**Sheets that contain tellurium and their mean nearest-neighbour distance and density of states near the Fermi level**

The table we put together listed the mean nearest-neighbour distance and density of states near the Fermi level of 12 sheets that contain tellurium, all calculated with r2SCAN+D3(BJ) in VASP.

```
crystal                       form  mean nearest-neighbour distance (Å)  DOS within 0.2 eV of the Fermi level (states/eV per atom)
PtTe                      4 layers                                 2.60                                                       0.45
GeTeSe                single layer                                 2.65                                                       0.44
TiTe2                     3 layers                                 2.76                                                       0.40
CuTe                  single layer                                 2.59                                                       0.33
Ti2PTe2                   2 layers                                 2.59                                                       0.40
SnTeS       turned 180°, Te over S                                 2.73                                                       0.29
HfPtTeSe3             single layer                                 2.57                                                       0.18
ZrHfTe2Se2                2 layers                                 2.74                                                       0.09
TaPtTe5               single layer                                 2.73                                                       0.24
WTe2                      2 layers                                 2.74                                                       0.15
TiPtTe2Se2                2 layers                                 2.57                                                       0.20
In2Te3                    2 layers                                 2.93                                                       0.31
```

Between density of states near the Fermi level and mean nearest-neighbour distance we found no clear relation in this table.